**Crystals of space group Fddd and their density, maximum zone-centre phonon frequency without LO shift, minimum optical phonon frequency and volume per atom**

Here we look at 9 crystals of space group Fddd. For each one, PET-MAD-S 1.6 calculations in UPET gave the density, maximum zone-centre phonon frequency without LO shift, minimum optical phonon frequency and volume per atom shown in the table.

| crystal | density (g/cm³) | max. phonon at Γ, no LO shift (cm⁻¹) | min. optical phonon at Γ (cm⁻¹) | volume per atom (Å³) |
|---|---|---|---|---|
| TiSi2 | 4.2 | 426 | 201.49 | 13.85 |
| VSi2 | 4.8 | 491 | 197.42 | 12.37 |
| NbSi2 | 5.7 | 411 | 186.84 | 14.50 |
| ZrSi2 | 4.9 | 348 | 156.45 | 16.66 |
| HfSi2 | 8.1 | 349 | 127.74 | 15.99 |
| Al2Ru | 6.2 | 466 | 126.72 | 13.80 |
| TaSi2 | 9.2 | 419 | 114.15 | 14.30 |
| Rb2Pd3Te4 | 5.7 | 199 | 16.08 | 32.18 |
| K2AgSbS4 | 3.1 | 385 | −28.18 | 28.77 |

As a rule, the higher the maximum zone-centre phonon frequency without LO shift, the smaller the volume per atom, though not without exceptions. One pair that goes against it is K2AgSbS4 (maximum zone-centre phonon frequency without LO shift 385 cm⁻¹, volume per atom 28.77 Å³) and ZrSi2 (maximum zone-centre phonon frequency without LO shift 348 cm⁻¹, volume per atom 16.66 Å³). K2AgSbS4 has the higher maximum zone-centre phonon frequency without LO shift, yet its volume per atom is larger. Start with the extremes: the volume per atom is largest for Rb2Pd3Te4, at 32.18 Å³, and smallest for VSi2, at 12.37 Å³. Here a step down the group does not always shift the volume per atom the same way: TiSi2 13.85 Å³, ZrSi2 16.66 Å³, HfSi2 15.99 Å³. Take the 6 crystals that contain silicon. Their mean volume per atom is 14.61 Å³, against 24.92 Å³ for the others. A negative value in this phonon table marks an imaginary frequency, and an imaginary frequency means the structure is unstable in this form.